### Computed band gap, density, volume per atom and minimum optical phonon frequency for crystals that contain calcium

Here are the band gap, density, volume per atom and minimum optical phonon frequency I calculated for 7 crystals that contain calcium, using PBE as implemented in VASP 6.6.1.

```
crystal	band gap (eV)	density (g/cm³)	volume per atom (Å³)	min. optical phonon at Γ (cm⁻¹)
Ca2ZrSnO6 (Fm-3m)	3.6	4.655	13.77	-225.28
Ca2SbPO6 (Fm-3m)	2.0	4.491	12.16	-203.82
Ca2TaBiO6 (Pmm2)	1.7	5.491	17.12	-134.66
Ca2PbP2 (P-4m2)	0.3	4.313	26.90	78.87
CaSi2 (CdI2 type)	0.0	2.467	21.60	173.52
BaCa2PbO (P4/mmm)	0.0	5.355	27.33	42.85
Ca3Ag3AsP2 (P-6)	0.0	5.173	20.71	68.27
```

Among the crystals that contain oxygen, of which there are 4, the mean band gap comes to 1.8 eV. The other crystals have a mean of 0.1 eV. The band gap and the minimum optical phonon frequency broadly run against each other here, so that a larger band gap usually comes with a lower minimum optical phonon frequency. Not every pair fits, though. Ca2PbP2 has a band gap of 0.3 eV and BaCa2PbO one of 0.0 eV, so Ca2PbP2 is the one with the larger band gap, and still its minimum optical phonon frequency of 78.87 cm⁻¹ is higher than the 42.85 cm⁻¹ of BaCa2PbO. The table lists the phonon frequencies, and any that are negative are really imaginary. That is the sign that the structure is not stable in this particular form.